Crystals of space group R3, minimum direct gap, mean nearest-neighbour distance and effective electron mass

I calculated the minimum direct gap, mean nearest-neighbour distance and effective electron mass of 11 crystals of space group R3 with PBE+D3(BJ), using VASP, and collected the results in the table below. Note on the mean atomic mass: it is derived from the formula, not from the calculations.

```
crystal    mean atomic mass (u)  minimum direct gap (eV)  mean nearest-neighbour distance (Å)  electron mass (mₑ)
InSbI6                   124.75                    1.652                                 2.96                 0.9
ZrZnI6                   114.75                    1.442                                 2.85                 0.6
SnPbBr6                  100.67                    1.673                                 2.70                 1.2
Sn3SeS5                   66.16                    1.291                                 2.59                 0.4
HfCdCl6                   62.95                    3.726                                 2.48                 1.4
CdGeCl6                   49.72                    2.563                                 2.37                 1.0
Mg2SiSe6S                 58.26                    0.915                                 2.33                 1.2
Sc2Br3F3                  48.33                    3.159                                 2.28                 2.9
MgTeO                     55.97                    0.599                                 2.11                 0.5
ScBN2                     20.95                    0.603                                 1.61                 0.4
AlBN2                     16.45                    2.134                                 1.55                 0.5
```

Of all the crystals here, HfCdCl6 has the largest minimum direct gap (3.726 eV) and MgTeO the smallest minimum direct gap (0.599 eV). On the whole, a larger minimum direct gap goes with a larger effective electron mass in this table. Compare AlBN2 with Mg2SiSe6S. With 2.134 eV against 0.915 eV, AlBN2 has a larger minimum direct gap, yet its effective electron mass of 0.5 mₑ is smaller than the 1.2 mₑ of Mg2SiSe6S.